Table of minimum direct gaps for crystals of space group P4/m

We calculate the minimum direct gaps of 6 crystals of space group P4/m with PBE, using FLEUR, and collect the results below. Unlike the other columns, the mean atomic mass follows from the formula rather than from the calculations.

<table>
<tr><th>crystal</th><th>mean atomic mass (u)</th><th>minimum direct gap (eV)</th></tr>
<tr><td>Li2TaVO6</td><td>34.18</td><td>1.06</td></tr>
<tr><td>Li2TaAsO6</td><td>36.57</td><td>1.42</td></tr>
<tr><td>KNa2SbI6</td><td>96.82</td><td>0.46</td></tr>
<tr><td>LiCu2SbI6</td><td>101.72</td><td>0.29</td></tr>
<tr><td>LiAg2SbI6</td><td>110.58</td><td>0.25</td></tr>
<tr><td>LiAu2SbI6</td><td>128.40</td><td>0.24</td></tr>
</table>

In general, where the minimum direct gap is larger, the mean atomic mass is lower. Compare Li2TaAsO6 and Li2TaVO6. The minimum direct gap of Li2TaAsO6 is larger, 1.42 eV against 1.06 eV, yet its mean atomic mass of 36.57 u is higher than the 34.18 u of Li2TaVO6. At 1.42 eV, the minimum direct gap of Li2TaAsO6 is the largest in the set. LiAu2SbI6 has the smallest, 0.24 eV. Down the group, the minimum direct gap drops steadily: LiCu2SbI6 0.29 eV, LiAg2SbI6 0.25 eV, LiAu2SbI6 0.24 eV.